# Crystals that contain nickel compared by Fermi velocity and density of states near the Fermi level

None of the numbers in this table were measured. They are the Fermi velocity and density of states near the Fermi level of 17 crystals that contain nickel, computed with optB88-vdW in SIESTA 5.4.2. Before these calculations, each structure was relaxed with another method, PBEsol. Only the mean atomic mass does not come from the calculations, since it is determined by the formula.

| crystal | mean Fermi velocity (×10⁵ m/s) | DOS within 0.2 eV of the Fermi level (states/eV per atom) | mean atomic mass (u) |
|---|---|---|---|
| NiAg2Sn (F-43m) | 7.86 | 0.422 | 98.29 |
| Ni2AgSn (Heusler) | 6.34 | 0.546 | 85.99 |
| NiPtSi (I-4m2) | 5.83 | 0.500 | 93.95 |
| Al2NiRh (P4/mmm) | 4.93 | 0.409 | 53.89 |
| CoNiSi2 (P4/mmm) | 4.22 | 0.524 | 43.45 |
| Fe2NiPt (Pmmm) | 4.12 | 0.607 | 91.37 |
| LuNiC2 (Amm2) | 3.89 | 0.276 | 64.42 |
| YNiC2 (Amm2) | 3.57 | 0.316 | 42.91 |
| MnFeNiPd (P4mm) | 3.51 | 0.716 | 68.97 |
| NbNiSi (half-Heusler) | 3.06 | 0.956 | 59.89 |
| CoNiPd (P3m1) | 3.05 | 1.202 | 74.68 |
| CoNiPd2 (Pmm2) | 2.98 | 1.052 | 82.62 |
| LaNiC2 (Amm2) | 2.93 | 0.513 | 55.41 |
| CoNiPd2 (P2/m) | 2.48 | 1.348 | 82.62 |
| FeCoNi (P3m1) | 2.44 | 1.239 | 57.82 |
| MnNiPd2 (Pmm2) | 2.34 | 1.143 | 81.62 |
| CoNiCu (Imm2) | 2.31 | 1.192 | 60.39 |

Crystals with a higher density of states near the Fermi level tend to have a lower Fermi velocity. One exception is Ni2AgSn. Its density of states near the Fermi level of 0.546 states/eV per atom is higher than the 0.316 states/eV per atom of YNiC2, but its Fermi velocity, at 6.34 ×10⁵ m/s, is higher than that of YNiC2, at 3.57 ×10⁵ m/s. No crystal here exceeds NiAg2Sn in Fermi velocity, which reaches 7.86 ×10⁵ m/s, and none falls below CoNiCu, at 2.31 ×10⁵ m/s. The 6 crystals that contain cobalt have a mean Fermi velocity of 2.91 ×10⁵ m/s, while the rest average 4.40 ×10⁵ m/s.